Table of computed lattice parameter a and density for crystals with the rock-salt structure that contain nitrogen

Calculations with revPBE in Quantum ESPRESSO provided the lattice parameter a and density of the 6 crystals with the rock-salt structure that contain nitrogen collected in the following table. The mean atomic mass requires no calculation of the crystal, since it is fixed by the chemical formula.

\begin{tabular}{lrrr}
\hline
crystal & mean atomic mass (u) & a (Å) & density (g/cm³) \\
\hline
InN & 64.41 & 4.722 & 8.125 \\
NbN & 53.46 & 4.431 & 8.164 \\
ZrN & 52.62 & 4.608 & 7.143 \\
GaN & 41.87 & 4.290 & 7.046 \\
ScN & 29.48 & 4.531 & 4.210 \\
AlN & 20.49 & 4.071 & 4.036 \\
\hline
\end{tabular}

- The largest lattice parameter a in the table belongs to InN, with 4.722 Å. The smallest lattice parameter a is that of AlN, with 4.071 Å.
- The table shows a tendency for the mean atomic mass to increase along with the lattice parameter a, such that crystals with a larger lattice parameter a mostly have a higher mean atomic mass.
- One deviation concerns ZrN and NbN. The lattice parameter a is larger for ZrN, at 4.608 Å against 4.431 Å, but the mean atomic mass of ZrN, 52.62 u, is lower than that of NbN, 53.46 u.
- In the series AlN 4.071 Å, GaN 4.290 Å, InN 4.722 Å, a single element is replaced by the next one down its group of the periodic table, and the lattice parameter a rises at each step.